## Calculated minimum direct gap and electron affinity of films that contain lithium

For 9 films that contain lithium, the minimum direct gap and electron affinity were calculated with HSE06@PBE in GPAW. The results follow. Prior to the calculations, each structure was relaxed using LDA.

```json
[
  {"crystal": "NaLiNb2O6(0001)", "crystal structure": "–", "film": "9 Å, Na at the surface", "minimum direct gap (eV)": 5.69, "electron affinity (eV)": 0.50},
  {"crystal": "Li2HfO3(100)", "crystal structure": "C2/m", "film": "9.3 Å", "minimum direct gap (eV)": 6.31, "electron affinity (eV)": 1.07},
  {"crystal": "LiSi2N3(110)", "crystal structure": "Cmc2_1", "film": "13.7 Å", "minimum direct gap (eV)": 5.28, "electron affinity (eV)": 1.35},
  {"crystal": "Li3AlGa2O6(100)", "crystal structure": "C2/m", "film": "12.9 Å", "minimum direct gap (eV)": 3.90, "electron affinity (eV)": 2.59},
  {"crystal": "LiGaO2(11-20)", "crystal structure": "R-3m", "film": "5.8 Å", "minimum direct gap (eV)": 4.27, "electron affinity (eV)": 2.96},
  {"crystal": "Li2LuCl5(100)", "crystal structure": "I4/m", "film": "12.1 Å", "minimum direct gap (eV)": 5.06, "electron affinity (eV)": 3.29},
  {"crystal": "Li2ZrMoO6(11-20)", "crystal structure": "R-3", "film": "7.6 Å", "minimum direct gap (eV)": 3.91, "electron affinity (eV)": 4.04},
  {"crystal": "LiSbSe2(010)", "crystal structure": "Cm", "film": "11.2 Å", "minimum direct gap (eV)": 0.47, "electron affinity (eV)": 4.31},
  {"crystal": "Li2NbBiO6(11-20)", "crystal structure": "R-3", "film": "10.3 Å", "minimum direct gap (eV)": 2.60, "electron affinity (eV)": 5.84}
]
```

The largest electron affinity in the table belongs to Li2NbBiO6(11-20) (5.84 eV), the smallest to NaLiNb2O6(0001) (0.50 eV). Where the minimum direct gap is larger, the electron affinity is mostly smaller. Compare Li2LuCl5(100) and Li3AlGa2O6(100). The minimum direct gap is larger for Li2LuCl5(100) (5.06 eV) than for Li3AlGa2O6(100) (3.90 eV), while the electron affinity is larger for Li2LuCl5(100) (3.29 eV) than for Li3AlGa2O6(100) (2.59 eV).